Calculations with WC in FLEUR gave the densities of states near the Fermi level of the 7 crystals of space group Pm-3n in this table. All crystal structures had first been relaxed with PBEsol. Unlike the other columns, the mean atomic mass comes from the formula, not from the calculations.

| crystal | DOS within 0.2 eV of the Fermi level (states/eV per atom) | mean atomic mass (u) |
|---|---|---|
| V3Ge | 1.48 | 56 |
| Ga3Pt | 0.39 | 101 |
| Ti3Au | 0.95 | 85 |
| V3Sn | 1.46 | 68 |
| Nb3Ir | 0.69 | 118 |
| V3Si | 1.51 | 45 |
| Nb3Sn | 1.45 | 99 |

V3Si has the highest density of states near the Fermi level in the table, 1.51 states/eV per atom. Ga3Pt has the lowest density of states near the Fermi level, 0.39 states/eV per atom. Where the density of states near the Fermi level is higher, the mean atomic mass tends to be lower. Compare Nb3Ir and Ga3Pt: Nb3Ir has the higher density of states near the Fermi level (0.69 states/eV per atom, 0.39 states/eV per atom), but the higher mean atomic mass (118 u, 101 u). Across V3Si 1.51 states/eV per atom, V3Ge 1.48 states/eV per atom, V3Sn 1.46 states/eV per atom, where one element moves down its group, the density of states near the Fermi level drops step by step.